For 10 crystals that contain oxygen, volume per atom, band gap and formation energy were calculated with vdW-DF-C09 in SIESTA 5.4.2. The table sums up what came out.

| crystal | volume per atom (Å³) | band gap (eV) | formation energy (eV/atom) |
|---|---|---|---|
| Li2TaNbO6 (R-3) | 10.64 | 2.747 | −2.8779 |
| Zn2CuO3 (P3m1) | 11.64 | 0.000 | −1.2401 |
| NaLaTi2O6 (P4/mmm) | 11.65 | 1.961 | −3.3669 |
| SrCa3Zn2W2O12 (P1) | 11.84 | 3.112 | −2.8870 |
| SrHfSnPbO6 (P4/mmm) | 13.87 | 1.625 | −2.6172 |
| NbSO (Cmmm) | 15.27 | 0.000 | −1.9966 |
| Ba2Tl2CuO6 (I4/mmm) | 15.67 | 0.000 | −1.6852 |
| Ba2TaBiO6 (R-3) | 15.67 | 2.503 | −2.9522 |
| CdSn3O4 (C2/m) | 16.11 | 0.665 | −1.2596 |
| LaBiO3 (R3c) | 16.82 | 3.038 | −2.4983 |

Sorting by formation energy mostly sorts by band gap in reverse: crystals with a higher formation energy generally show a smaller band gap. Compare LaBiO3 with NaLaTi2O6: LaBiO3 has the higher formation energy, −2.4983 eV/atom against −3.3669 eV/atom, and still its band gap is larger, 3.038 eV against 1.961 eV. The formation energy is highest for Zn2CuO3, at −1.2401 eV/atom, and lowest for NaLaTi2O6, at −3.3669 eV/atom.